Listed are 12 films with (100) faces with their maximum atomic spin moment and surface energy, as calculated with PBEsol in Quantum ESPRESSO.

```json
[
  {"crystal": "Ti2V2CN(100)", "crystal structure": "C2/m", "film": "10.2 Å", "max. spin moment of an atom (μB)": 0.72, "surface energy (J/m²)": 2.724},
  {"crystal": "CdCoAs(100)", "crystal structure": "P4/nmm", "film": "4.0 Å", "max. spin moment of an atom (μB)": 0.79, "surface energy (J/m²)": 0.855},
  {"crystal": "NbVO4(100)", "crystal structure": "Imm2", "film": "5.9 Å", "max. spin moment of an atom (μB)": 1.14, "surface energy (J/m²)": 0.498},
  {"crystal": "Cr2AlB2(100)", "crystal structure": "Cmmm", "film": "4.4 Å", "max. spin moment of an atom (μB)": 1.37, "surface energy (J/m²)": 3.706},
  {"crystal": "CoPd(100)", "crystal structure": "Pmmn", "film": "9.2 Å", "max. spin moment of an atom (μB)": 2.10, "surface energy (J/m²)": 2.125},
  {"crystal": "Mn2AlB2(100)", "crystal structure": "Cmmm", "film": "7.2 Å", "max. spin moment of an atom (μB)": 2.25, "surface energy (J/m²)": 3.536},
  {"crystal": "FeBiI(100)", "crystal structure": "Pmn2_1", "film": "7.5 Å", "max. spin moment of an atom (μB)": 2.27, "surface energy (J/m²)": 0.533},
  {"crystal": "Mn2RuGe(100)", "crystal structure": "Ama2", "film": "4.1 Å", "max. spin moment of an atom (μB)": 2.75, "surface energy (J/m²)": 2.153},
  {"crystal": "FeCo(100)", "crystal structure": "Cmmm", "film": "8.4 Å", "max. spin moment of an atom (μB)": 2.87, "surface energy (J/m²)": 2.927},
  {"crystal": "FeNi3(100)", "crystal structure": "I4/mmm", "film": "3.5 Å", "max. spin moment of an atom (μB)": 2.96, "surface energy (J/m²)": 2.688},
  {"crystal": "MnCoSi(100)", "crystal structure": "Pnma", "film": "5.6 Å", "max. spin moment of an atom (μB)": 3.21, "surface energy (J/m²)": 2.542},
  {"crystal": "MnCoAs(100)", "crystal structure": "Pmm2", "film": "12.4 Å", "max. spin moment of an atom (μB)": 3.23, "surface energy (J/m²)": 1.579}
]
```

Among these crystals the surface energy is highest for Cr2AlB2(100) (3.706 J/m²) and lowest for NbVO4(100) (0.498 J/m²). Maximum atomic spin moment and surface energy are not clearly related in these crystals. The maximum atomic spin moment of Mn2AlB2(100) (2.25 μB) is close to that of FeBiI(100) (2.27 μB), while the surface energy is 3.536 J/m² and 0.533 J/m² respectively.